### Crystals of space group I4/mmm: density and mean nearest-neighbour distance

This table collects calculated density and mean nearest-neighbour distance for 9 crystals of space group I4/mmm, obtained with HSEsol as implemented in the unnamed code. From the formula alone follows the mean atomic mass, so this column is not a calculated result.

| crystal | mean atomic mass (u) | density (g/cm³) | mean nearest-neighbour distance (Å) |
|---|---|---|---|
| Ti6TaCu4Mo | 68.2 | 7.66 | 2.659 |
| Cr2Al | 43.7 | 6.07 | 2.409 |
| WSi2 | 80.0 | 10.09 | 2.570 |
| V2Sn | 73.5 | 8.12 | 2.594 |
| Fe2PdPt5 | 149.2 | 17.31 | 2.722 |
| V2Al | 43.0 | 5.24 | 2.529 |
| V2In | 72.2 | 7.85 | 2.589 |
| V2Ga | 57.2 | 7.16 | 2.525 |
| RuMo2 | 97.7 | 11.08 | 2.635 |

On the whole, the mean nearest-neighbour distance follows the mean atomic mass, with a higher mean atomic mass usually accompanied by a larger mean nearest-neighbour distance. For WSi2 and Ti6TaCu4Mo, the tendency is reversed. Although WSi2 has the higher mean atomic mass (80.0 u against 68.2 u), its mean nearest-neighbour distance of 2.570 Å is smaller than that of Ti6TaCu4Mo, 2.659 Å. Replacing one element by the next heavier member of its group does not move the mean nearest-neighbour distance consistently one way: V2Al 2.529 Å, V2Ga 2.525 Å, V2In 2.589 Å. Of all entries, Fe2PdPt5 has the largest mean nearest-neighbour distance (2.722 Å) and Cr2Al the smallest (2.409 Å).